This table gives the density and mean nearest-neighbour distance of 14 crystals of space group F-43m. The figures were calculated, using MACE-MPA-0 within MACE 0.3.16. Bear in mind that the mean atomic mass is a property of the formula alone and not an output of the calculations.

```
crystal,mean atomic mass (u),density (g/cm³),mean nearest-neighbour distance (Å)
LaCeRu4,113.9,10.3,2.846
CaZnRh4O8,46.1,6.2,2.073
BaNaCeSbO6,51.8,5.6,2.231
NaSrNbBiO6,50.8,5.6,2.223
LiInIr4O8,72.8,9.8,2.088
LiAlIr4O8,66.5,9.9,1.962
CaNbFePbO6,49.2,6.3,2.171
TaFeSnPbO6,65.9,8.3,2.176
RbSrLaWO6,59.2,6.1,2.219
CaCu5,59.6,6.7,2.639
GaFeNiPt,94.8,11.5,2.607
HfSnO4,60.2,3.3,1.937
LiGaIr4O8,69.5,10.2,2.001
KSrZrNbO6,40.7,4.8,2.207
```

The density ranges from 3.3 g/cm³ for HfSnO4 up to 11.5 g/cm³ for GaFeNiPt. There is a tendency, rather than a strict rule, for a higher density to accompany a higher mean atomic mass.

The trend does not hold for CaZnRh4O8 and HfSnO4. Although the density of CaZnRh4O8 is higher (6.2 g/cm³ against 3.3 g/cm³), its mean atomic mass of 46.1 u is lower than the 60.2 u of HfSnO4. It may seem odd that HfSnO4, with the heavier atoms, is less dense than CaZnRh4O8. The explanation is simply that its atoms take up more room (30.1 Å³ against 12.3 Å³), and density is mean atomic mass over volume per atom.